## A table of work function and density of states near the Fermi level for films with (111) faces

This table covers 11 films with (111) faces. For each, it gives the work function and density of states near the Fermi level, calculated with PBE in GPAW 26.7.0. The crystal structures were relaxed with PBEsol beforehand.

```
crystal         crystal structure                     film  work function (eV)  DOS within 0.2 eV of the Fermi level (states/eV per atom)
W(111)                        bcc                    3.6 Å                4.23                                                        1.7
Co(111)                       fcc                   22.0 Å                5.09                                                        1.1
Ru(111)                         –  11 Å, Ru at the surface                4.97                                                        1.2
Au(111)                       fcc                   21.2 Å                5.15                                                        0.3
Fe(111)                       bcc                    4.9 Å                3.98                                                        1.5
Fe3Pt(111)             Cu3Au type                   10.6 Å                4.94                                                        1.2
Ag(111)                       fcc                   11.7 Å                4.49                                                        0.3
CoSi2(111)               fluorite                    9.2 Å                5.14                                                        0.7
Mg4Ge3Sn2(111)                  –  11 Å, Sn at the surface                3.81                                                        0.2
RuGe2(111)                      –  14 Å, Ge at the surface                4.62                                                        0.7
MgZr3(111)             Cu3Au type                    7.7 Å                4.05                                                        1.6
```

Au(111) has the largest work function, 5.15 eV. Mg4Ge3Sn2(111) has the smallest work function, 3.81 eV. In this table, density of states near the Fermi level and work function show no clear relation.